## Band gap, maximum atomic spin moment and mean nearest-neighbour distance in a set of films with (110) faces that contain oxygen

The table below lists the band gap, maximum atomic spin moment and mean nearest-neighbour distance of 6 films with (110) faces that contain oxygen, all calculated with r2SCAN in the unnamed code.

\begin{tabular}{lrrrrr}
\hline
crystal & crystal structure & film & band gap (eV) & max. spin moment of an atom (μB) & mean nearest-neighbour distance (Å) \\
\hline
MgVO3(110) & Cmcm & 4.7 Å & 1.98 & 0.6 & 1.7348 \\
VO2(110) & P4\_2/mnm & 12.8 Å & 0.00 & 1.1 & 1.8280 \\
NbVO4(110) & I4\_1md & 4.7 Å & 0.86 & 1.5 & 1.8612 \\
NiMoO4(110) & Cmcm & 14.1 Å & 1.17 & 1.7 & 1.7945 \\
Ba2FeBiO6(110) & Fm-3m & 8.7 Å & 0.99 & 4.0 & 2.0916 \\
MnZn2CdO4(110) & – & 9 Å, Mn at the surface & 0.00 & 4.1 & 2.1132 \\
\hline
\end{tabular}

On the whole, crystals with a larger mean nearest-neighbour distance also have a larger maximum atomic spin moment, though the pattern is not without exceptions. The tendency does not always hold. For VO2(110) the mean nearest-neighbour distance is 1.8280 Å, for NiMoO4(110) it is 1.7945 Å. The maximum atomic spin moment of VO2(110) is 1.1 μB, which is smaller than the 1.7 μB of NiMoO4(110). The largest mean nearest-neighbour distance in the table belongs to MnZn2CdO4(110), at 2.1132 Å, and the smallest to MgVO3(110), at 1.7348 Å.